# Calculated surface energy and band gap of films with (11-20) faces that contain oxygen

The table below gives the surface energy and band gap of 11 films with (11-20) faces that contain oxygen, as calculated with PBEsol in Quantum ESPRESSO 7.5.

```
crystal           crystal structure    film  surface energy (J/m²)  band gap (eV)
LaYO3(11-20)                   P3m1   7.6 Å                  1.150            2.9
BaTaSbO6(11-20)                P312   5.4 Å                  0.850            2.6
NaNbO3(11-20)                   R3c  11.0 Å                  0.925            2.5
Ba2SO(11-20)                   R-3m   4.1 Å                  0.394            2.3
ScInO3(11-20)                  P3m1  11.8 Å                  1.318            2.2
MgCd2O3(11-20)                 P3m1   5.1 Å                  0.922            1.2
MgZnCd2O4(11-20)               P3m1   5.1 Å                  0.907            1.2
GaAgO2(11-20)                  P3m1   6.3 Å                  0.210            0.8
NaMoSO(11-20)                   R3m   4.6 Å                  0.530            0.0
LiOsO3(11-20)                   R3c  10.1 Å                  1.421            0.0
AlInCO(11-20)                  P3m1   6.8 Å                  1.178            0.0
```

No clear relation between the band gap and the surface energy can be seen in this table. Of all crystals listed, LiOsO3(11-20) has the highest surface energy, at 1.421 J/m², and GaAgO2(11-20) the lowest, at 0.210 J/m².